Calculations with BLYP in Quantum ESPRESSO supply the density and mean nearest-neighbour distance of the 15 crystals of three elements gathered in the following table. As for the mean atomic mass, it follows from the formula and involves no calculation.

\begin{tabular}{lrrr}
\hline
crystal & mean atomic mass (u) & density (g/cm³) & mean nearest-neighbour distance (Å) \\
\hline
YNbO4 (P-4m2) & 40.97 & 5.6 & 2.110 \\
HfNbO4 (P-4m2) & 55.90 & 8.1 & 2.061 \\
La2PN (P4/mmm) & 80.70 & 5.4 & 2.909 \\
YCuO2 (P6\_3/mmc) & 46.11 & 4.7 & 1.968 \\
Ba3PbF8 (Pm-3m) & 64.26 & 5.2 & 2.682 \\
TiGeO4 (Cmmm) & 30.75 & 4.8 & 1.945 \\
Ti2IrSi2 (P4/mbm) & 68.82 & 7.4 & 2.508 \\
SrHfO3 (cubic perovskite) & 62.82 & 7.2 & 2.260 \\
V2GeC (P6\_3/mmc) & 46.63 & 6.2 & 2.218 \\
Al2AsP (R3m) & 39.96 & 2.9 & 2.438 \\
ScNbO4 (P2/c) & 33.64 & 4.6 & 1.968 \\
NbFeP (half-Heusler) & 59.91 & 6.6 & 2.443 \\
YPdBi (half-Heusler) & 134.77 & 8.4 & 2.964 \\
LuNbO4 (P-4m2) & 55.31 & 7.9 & 2.070 \\
Sr3PbF8 (Pm-3m) & 51.84 & 4.9 & 2.568 \\
\hline
\end{tabular}

Across the table, the mean nearest-neighbour distance is largest for YPdBi (2.964 Å) and smallest for TiGeO4 (1.945 Å). In general, a larger mean nearest-neighbour distance goes together with a higher mean atomic mass, though not in every case. One exception is Al2AsP: its mean nearest-neighbour distance is larger than that of HfNbO4 (2.438 Å against 2.061 Å), yet its mean atomic mass, 39.96 u, is lower than that of HfNbO4, 55.90 u.